All values of maximum zone-centre phonon frequency without LO shift, minimum optical phonon frequency and volume per atom in the table refer to 8 crystals of space group P3m1 and were computed with SevenNet at the SevenNet-l3i5 level.

```
crystal     max. phonon at Γ, no LO shift (cm⁻¹)  min. optical phonon at Γ (cm⁻¹)  volume per atom (Å³)
Si5GeC6                                    870.1                           102.58                10.789
Ti3V3Si2C4                                 647.2                            66.95                11.267
ZrHfTaN3                                   501.5                            78.68                11.546
LuScO3                                     528.5                           138.44                12.004
GaCuSO                                     376.3                            54.13                15.251
Al2BSb2As                                  380.4                            44.23                24.027
Mg4TeSeS2                                  358.0                            39.76                26.634
Hg4TeSe3                                   160.7                            16.54                32.474
```

The minimum optical phonon frequency ranges from 16.54 cm⁻¹ for Hg4TeSe3 to 138.44 cm⁻¹ for LuScO3. A higher minimum optical phonon frequency is mostly found in crystals whose maximum zone-centre phonon frequency without LO shift is also higher. This trend does not hold for every pair, however. Of Si5GeC6 and LuScO3, Si5GeC6 has the higher maximum zone-centre phonon frequency without LO shift (870.1 cm⁻¹ against 528.5 cm⁻¹), yet its minimum optical phonon frequency (102.58 cm⁻¹) is lower than that of LuScO3 (138.44 cm⁻¹). Calculations of this kind do not show whether all of these crystals can be made, and some of them exist only on paper.